Listed below are the formation energy and shear modulus of 15 crystals that contain antimony. All values were calculated at the MACE-MPA-0 level, with MACE used throughout.

| crystal | formation energy (eV/atom) | shear modulus (GPa) |
|---|---|---|
| GaInSb2 (Pmn2_1) | -0.135 | 21.32 |
| La4BiSbO4 (P4/nmm) | -2.827 | 30.09 |
| ZnCdSn2Sb4 (Ama2) | -0.024 | 10.23 |
| Ga6BiSbAs4 (P-4m2) | -0.232 | 24.61 |
| Cu6PbSb (P4/mmm) | 0.167 | 23.55 |
| InB4Sb4P (I-4) | 0.313 | 32.36 |
| La2Tl2Sb2O (Imm2) | -1.201 | 8.39 |
| Mn2Rh2Bi3Sb (Pm) | -0.132 | 33.36 |
| In3Pd8Sb (P-6m2) | -0.480 | 21.84 |
| Na2Li4InSb (R-3m) | -0.354 | 17.75 |
| Al2Ga3SbAs4 (R3m) | -0.346 | 29.96 |
| GaIn4Sb4P (Cm) | -0.137 | 19.51 |
| In5Sb2P3 (Cm) | -0.162 | 21.30 |
| Ga4Sb2AsP (Ama2) | -0.252 | 30.68 |
| AlGa6Sb7 (Imm2) | -0.163 | 25.47 |

Of all entries, InB4Sb4P has the highest formation energy and La4BiSbO4 the lowest, with 0.313 eV/atom and -2.827 eV/atom respectively. Within this table, the formation energy shows no recognisable trend with the shear modulus. A pair with closely matching shear moduli is formed by La4BiSbO4 (30.09 GPa) and Ga4Sb2AsP (30.68 GPa). Their formation energies are nevertheless clearly apart, at -2.827 eV/atom and -0.252 eV/atom.